Table of minimum direct gap, energy above the bulk and layer spacing for sheets that contain sulfur

For 14 sheets that contain sulfur, the minimum direct gap, energy above the bulk and layer spacing were calculated with r2SCAN+rVV10 using the unnamed code, and the results are collected below.

```
crystal         form  minimum direct gap (eV)  energy above the bulk (J/m²)  layer spacing (Å)
HgSO4       2 layers                    2.686                          0.85             4.7584
Mo2Te3S     3 layers                    0.388                          0.38             7.0326
MoS2        2 layers                    1.748                          0.37             6.2185
WS2         3 layers                    1.859                          0.37             6.2520
PtSn2Se3S3  2 layers                    1.404                          0.30             5.9409
HfS2        2 layers                    2.356                          0.30             5.9002
Ge2SnSe3S3  2 layers                    0.928                          0.29             6.0914
SnSeS       4 layers                    1.064                          0.29             6.1064
Zr3SnS8     3 layers                    0.315                          0.29             5.9107
ZrSnS4      5 layers                    1.131                          0.28             5.9261
SnS2        4 layers                    2.085                          0.27             5.9763
Th2SeS5     2 layers                    2.243                          0.27             9.2943
Nb2S5       2 layers                    1.074                          0.25             5.9468
AgBP2S6     3 layers                    1.388                          0.25             6.3981
```

No clear trend connects energy above the bulk with layer spacing in this set.